Formation energy, density of states at the Fermi level and volume per atom of crystals that contain vanadium

Listed here are 7 crystals that contain vanadium together with their formation energy, density of states at the Fermi level and volume per atom. The calculations used PBEsol as implemented in the unnamed plane-wave code.

```
crystal            formation energy (eV/atom)  DOS at the Fermi level (states/eV per atom)  volume per atom (Å³)
V4CoRu (P4/mmm)                          0.40                                          1.6                14.661
VN (rock salt)                          -1.17                                          0.9                 8.448
TaVSi2 (R-3m)                           -0.06                                          0.8                15.307
VNiAu (Imm2)                            -0.12                                          0.7                13.261
V4In2BO (P-3m1)                         -0.55                                          0.7                13.545
Ba2VAsO6 (Amm2)                         -2.32                                          0.3                16.251
VPb2BiO6 (P4/mmm)                       -1.37                                          0.2                14.026
```

V4CoRu and Ba2VAsO6 mark the two ends of the range in formation energy, with 0.40 eV/atom and -2.32 eV/atom. Crystals with a higher formation energy mostly have a higher density of states at the Fermi level as well. Compare VNiAu with VN. VNiAu has the higher formation energy, -0.12 eV/atom against -1.17 eV/atom, and still its density of states at the Fermi level of 0.7 states/eV per atom is lower than the 0.9 states/eV per atom of VN. The mean formation energy is -1.41 eV/atom among the 3 crystals that contain oxygen and -0.24 eV/atom among the others.